Maximum atomic spin moment, surface energy and mean nearest-neighbour distance of films with (001) faces that contain cobalt

Below are the maximum atomic spin moment, surface energy and mean nearest-neighbour distance of 8 films with (001) faces that contain cobalt. All values come from PBE calculations run in Quantum ESPRESSO 7.5.

```
crystal      crystal structure    film  max. spin moment of an atom (μB)  surface energy (J/m²)  mean nearest-neighbour distance (Å)
CoAs(001)                 Pnma  11.7 Å                             0.001                   1.05                                2.321
CoTe2(001)                Pnnm   9.8 Å                             0.242                   0.54                                2.478
Co3Se4(001)               C2/m  10.7 Å                             0.939                   1.02                                2.312
Co(001)                    fcc   3.5 Å                             1.802                   2.45                                2.373
Co5Ru(001)                P2/m  12.4 Å                             1.931                   2.17                                2.477
CoPd(001)                Fd-3m   7.5 Å                             2.048                   1.66                                2.476
Fe2Co(001)                Fmmm   6.0 Å                             2.763                   2.49                                2.431
FeCo(001)                 Imma   4.0 Å                             2.862                   2.18                                2.371
```

The largest maximum atomic spin moment in the table belongs to FeCo(001), at 2.862 μB, and the smallest to CoAs(001), at 0.001 μB. A larger maximum atomic spin moment is, as a rule, accompanied by a higher surface energy. Compare CoPd(001) and Co(001): the maximum atomic spin moment is 2.048 μB for CoPd(001) and 1.802 μB for Co(001), while the surface energy is 1.66 J/m² and 2.45 J/m². So the crystal with the larger maximum atomic spin moment here has the lower surface energy.